Consider the following 9 crystals that contain iron. Their mean nearest-neighbour distance and net spin moment per atom were calculated using VASP at the AM05 level, and the results are given in the table. We should add that the mean atomic mass comes from the formula of each crystal rather than from the calculations.

\begin{tabular}{lrrrr}
\hline
crystal & structure & mean nearest-neighbour distance (Å) & mean atomic mass (u) & net moment per atom (μB) \\
\hline
FeCo & CsCl type & 2.42 & 57 & 2.217 \\
AlFe3 & Fm-3m & 2.45 & 49 & 1.462 \\
LiTl2FeF6 & P-3m1 & 2.16 & 59 & 0.500 \\
FeTe & rock salt & 2.66 & 92 & 1.251 \\
Fe2Co3Pt3 & P-4m2 & 2.56 & 109 & 1.492 \\
FePt & P4/mmm & 2.64 & 125 & 0.000 \\
K2FeAgH6 & P4/mmm & 1.91 & 25 & 0.177 \\
GaFe3 & Fm-3m & 2.45 & 59 & 1.481 \\
MnAl2FeSn2 & P-4m2 & 2.56 & 67 & 0.344 \\
\hline
\end{tabular}

In this table there is no clear relation between the net spin moment per atom and the mean atomic mass. Looking down the net spin moment per atom column, the values run from 0.000 μB for FePt up to 2.217 μB for FeCo.